The table lists the distance to the site's neighbours and change in volume per atom of 15 point defects in crystals that contain aluminium, calculated with r2SCAN+SOC in the unnamed code.

```
crystal     crystal structure                      defect  mean distance to neighbours (Å)  change in volume (%)
LiZrAlPd                F-43m   Y-doped, cell of 32 atoms                            2.814                  1.63
Nb2AlC               P6_3/mmc                      25% Cd                            3.099                  2.50
Al2Cu                  I4/mcm                      25% Sb                            3.023                 11.14
AlPt                    P2_13  Co-doped, cell of 64 atoms                            2.547                 -0.51
ZnAlPS                    R3m   B-doped, cell of 64 atoms                            2.034                 -1.32
Nb2AlMo2C3           P6_3/mmc                    16.7% Cd                            3.038                  0.64
Al3Cu2                  P-3m1  Zn-doped, cell of 30 atoms                            2.503                 -0.15
AlCo2Si2                P-3m1  Ge-doped, cell of 45 atoms                            2.332                  0.09
AlRu                CsCl type                      25% Sb                            2.630                  5.59
Ti4AlRu5               P4/mmm                    12.5% Hf                            2.861                  1.78
Al3Ni2                  P-3m1  Sn-doped, cell of 30 atoms                            2.741                  1.56
AlCo                CsCl type  Ge-doped, cell of 32 atoms                            2.425                  0.13
VAl3                   I4/mmm                      20% Ta                            2.780                  1.81
TiAl3                  I4/mmm                    8.33% Hg                            2.844                  1.94
MnAl12                   Im-3  Cd-doped, cell of 26 atoms                            2.832                  1.43
```

A larger distance to the site's neighbours mostly goes with a larger change in volume per atom. An exception is seen for Nb2AlMo2C3 with 16.7% Cd and AlRu with 25% Sb: Nb2AlMo2C3 with 16.7% Cd has the larger distance to the site's neighbours of the two (3.038 Å against 2.630 Å), yet its change in volume per atom is smaller (0.64 % against 5.59 %). The largest distance to the site's neighbours in the table is found for Nb2AlC with 25% Cd (3.099 Å), the smallest for B-doped ZnAlPS (2.034 Å).